Band gap, mean nearest-neighbour distance and density for a set of crystals of space group P-4m2

Listed are 12 crystals of space group P-4m2 and their band gap, mean nearest-neighbour distance and density. The calculations used WC and were carried out in SIESTA 5.4.2. The mean atomic mass comes from the formula alone, not from the calculations.

| crystal | mean atomic mass (u) | band gap (eV) | mean nearest-neighbour distance (Å) | density (g/cm³) |
|---|---|---|---|---|
| Si3Ge | 39 | 0.27 | 2.38 | 3.096 |
| GaAlP2 | 40 | 1.47 | 2.37 | 3.191 |
| GaCuS2 | 49 | 0.62 | 2.28 | 4.416 |
| MgZnSe2 | 62 | 1.82 | 2.51 | 4.118 |
| Zn2TeS | 73 | 0.99 | 2.44 | 5.041 |
| MgPbS2 | 74 | 0.95 | 2.58 | 4.252 |
| Cd2SeS | 84 | 0.82 | 2.55 | 5.344 |
| ZrHfSe4 | 98 | 0.26 | 2.67 | 6.919 |
| NiPdPt2Si2 | 102 | 0.00 | 2.41 | 11.540 |
| CuAgI2 | 106 | 1.25 | 2.64 | 5.936 |
| Hg2SeS | 128 | 0.00 | 2.60 | 7.633 |
| CdHg3Te4 | 153 | 0.00 | 2.83 | 7.307 |

The mean nearest-neighbour distance ranges from 2.28 Å for GaCuS2 to 2.83 Å for CdHg3Te4. There is a broad trend in the table. A larger mean nearest-neighbour distance tends to go with a higher mean atomic mass, though not in every case. Compare MgPbS2 with NiPdPt2Si2. With 2.58 Å against 2.41 Å, MgPbS2 has the larger mean nearest-neighbour distance. Its mean atomic mass, however, is lower, at 74 u against 102 u. Compare MgPbS2 and Hg2SeS. Their mean nearest-neighbour distances nearly match at 2.58 Å and 2.60 Å, while their mean atomic masses are 74 u and 128 u.